The values in this table were calculated, not taken from elsewhere: minimum direct gaps for 12 crystals of four elements, from PBE runs in SIESTA. The geometries came from an earlier relaxation with PBEsol. The mean atomic mass was derived from the formula rather than from the runs.

```
crystal            minimum direct gap (eV)  mean atomic mass (u)
LiAgBrCl (P3m1)                        2.4                 57.54
Sr2HfSnO6 (I4/m)                       4.2                 56.84
Sr3HfTiO7 (I4mm)                       2.1                 50.10
K2ScCuI6 (Fm-3m)                       1.8                 94.81
Ba2LaNbO6 (Fm-3m)                      3.1                 60.25
K2LuCuI6 (Fm-3m)                       2.0                107.81
NaAg2IBr2 (P3m1)                       1.6                 87.57
Ba2LaNbO6 (C2/m)                       3.2                 60.25
Hg2Pb2TeSe3 (Pm)                       0.8                147.51
RbGaH8N4 (P4/n)                        3.3                 15.66
Sr2LiReO6 (I4/m)                       1.9                 46.44
Cd3HgTe3Se (R3m)                       0.2                124.95
```

Crystals with a higher mean atomic mass mostly had a smaller minimum direct gap. One exception was Ba2LaNbO6 (C2/m): its mean atomic mass was higher than that of Sr2LiReO6 (60.25 u against 46.44 u), yet its minimum direct gap was larger (3.2 eV against 1.9 eV).